# Computed defect formation energy and maximum gap near the Fermi level of point defects in crystals that contain aluminium

In VASP 6.6.1, we ran PBEsol calculations on 12 point defects in crystals that contain aluminium. The table holds the resulting defect formation energy and maximum gap near the Fermi level.

| crystal | crystal structure | defect | defect formation energy (eV) | max. gap near the Fermi level (eV) |
|---|---|---|---|---|
| Al2TeC | R3m | O interstitial, cell of 65 atoms | −2.645 | 0.3 |
| AlInP2 | R3m | In-on-Al antisite, cell of 28 atoms | 0.643 | 1.3 |
| Al5GaSb4P2 | Cm | Ga interstitial, cell of 37 atoms | 1.224 | 0.5 |
| GaAl3N4 | P3m1 | Ga-on-Al antisite (site 1 of 3), +3% biaxial strain in the (0001) plane, cell of 32 atoms | 1.738 | 2.8 |
| AlGaIn2N4 | P2_1 | N vacancy (next to 1 Ga and 3 In), cell of 31 atoms | 1.764 | 1.6 |
| AlGa2N3 | Imm2 | Ga-on-Al antisite, cell of 30 atoms | 1.765 | 2.3 |
| GaAlN2 | C222 | Ga-on-Al antisite, −1.5% biaxial strain in the (110) plane, cell of 32 atoms | 1.798 | 2.8 |
| AlGa5As3P3 | Pmm2 | Ga-on-P antisite (site 1 of 3), cell of 24 atoms | 2.275 | 0.6 |
| Al2AsP | P3m1 | As interstitial, cell of 37 atoms | 2.850 | 0.9 |
| Al4SbAs3 | P-42m | Al vacancy, +1.5% biaxial strain in the (001) plane, cell of 63 atoms | 3.219 | 0.4 |
| Ga3AlAs4 | Cm | As vacancy (site 4 of 4), +1% biaxial strain in the (001) plane, cell of 31 atoms | 3.404 | 0.5 |
| AlInO3 | C2/m | O vacancy (site 1 of 3), cell of 29 atoms | 4.703 | 2.2 |

The 4 crystals that contain nitrogen have a mean maximum gap near the Fermi level of 2.4 eV, the others one of 0.8 eV. For these crystals, knowing the maximum gap near the Fermi level tells you little about the defect formation energy. The defect energies are for neutral defects, with atoms exchanged with the pure elements.